The density and mean nearest-neighbour distance of crystals of space group P3m1

For 14 crystals of space group P3m1 we list here the density and mean nearest-neighbour distance, which were obtained from calculations with r2SCAN-L, carried out in VASP.

```
crystal    density (g/cm³)  mean nearest-neighbour distance (Å)
Ga2Cu3Ag             8.474                               2.6047
Hg3TeS2              7.372                               2.6266
GaAuPd2Sn           10.536                               2.6390
HfMoSi2C4            6.386                               1.9510
Cd3TeS2              5.102                               2.5977
Al2GaAs3             4.216                               2.4557
In4PN3               6.147                               2.2169
Zr2HfSiC4            6.131                               2.0613
Ta2WMoN4            13.725                               2.1852
HfTa2SiC4            9.407                               2.0146
HfTi2SiC4            5.574                               1.9880
WMoSi2C4             6.904                               1.9242
Al2InAs3             4.411                               2.4807
MgTiN2               3.824                               2.0198
```

The density and the mean nearest-neighbour distance of these crystals do not appear to be related in any clear way. The 3 crystals that contain molybdenum have a mean density of 9.005 g/cm³, whereas the others average 6.472 g/cm³. The highest density in the table belongs to Ta2WMoN4 and the lowest to MgTiN2, the two values being 13.725 g/cm³ and 3.824 g/cm³.